**Table of density, effective electron mass and lattice parameter a for crystals of space group P4mm**

The following table gathers 8 crystals of space group P4mm, together with their density, effective electron mass and lattice parameter a as calculated at the rev-vdW-DF2 level in Quantum ESPRESSO 7.5.

| crystal | density (g/cm³) | electron mass (mₑ) | a (Å) |
|---|---|---|---|
| SnPbO3 | 8.87 | 0.252 | 4.1022 |
| GePbO2 | 7.81 | 0.295 | 3.7858 |
| SnPbO2 | 7.80 | 0.288 | 3.9209 |
| GeSnO2 | 5.83 | 0.287 | 3.7152 |
| MgSn5O6 | 5.49 | 0.394 | 3.8673 |
| ZnGeO2 | 4.71 | 0.911 | 3.7950 |
| LiSbO2 | 4.48 | 0.857 | 3.8040 |
| MgSnO2 | 4.03 | 0.613 | 3.8772 |

The effective electron mass is largest for ZnGeO2, at 0.911 mₑ, and smallest for SnPbO3, at 0.252 mₑ. On the whole, the density falls as the effective electron mass rises: where the effective electron mass is larger, the density is usually lower. Contrary to this tendency, GePbO2 has a larger effective electron mass than GeSnO2 (0.295 mₑ against 0.287 mₑ), while its density is higher (7.81 g/cm³ against 5.83 g/cm³).